Films with (010) faces: band gap, ionisation energy and electron affinity

In this exercise we examine 7 films with (010) faces. The table reports their band gap, ionisation energy and electron affinity, each calculated with PBE0@PBE as implemented in GPAW. The structures on which these results rest had been relaxed with PBE beforehand.

```
crystal           crystal structure    film  band gap (eV)  ionisation energy (eV)  electron affinity (eV)
Li2AgBr3(010)                  C2/m   6.0 Å            4.8                    7.44                   2.642
Mg2CdO3(010)                   Immm   9.0 Å            3.9                    6.63                   2.681
Ta2O5(010)                     Cmmm   6.6 Å            4.4                    7.24                   2.837
BaGa2As2(010)                P2_1/c  10.1 Å            1.7                    4.68                   2.980
Al2Ga2InAs5(010)                 Cm   4.1 Å            3.1                    6.12                   3.037
AlGa4As5(010)                    Cm   4.1 Å            3.0                    6.08                   3.104
Zn2CdSe3(010)                  Imm2  12.5 Å            2.9                    6.75                   3.868
```

A general tendency may be observed here: the larger the electron affinity, the smaller, as a rule, the band gap. One exception is AlGa4As5(010). Its electron affinity of 3.104 eV exceeds the 2.980 eV of BaGa2As2(010), while its band gap, at 3.0 eV, is larger than that of BaGa2As2(010), at 1.7 eV. Among these crystals, Zn2CdSe3(010) has the largest electron affinity and Li2AgBr3(010) the smallest.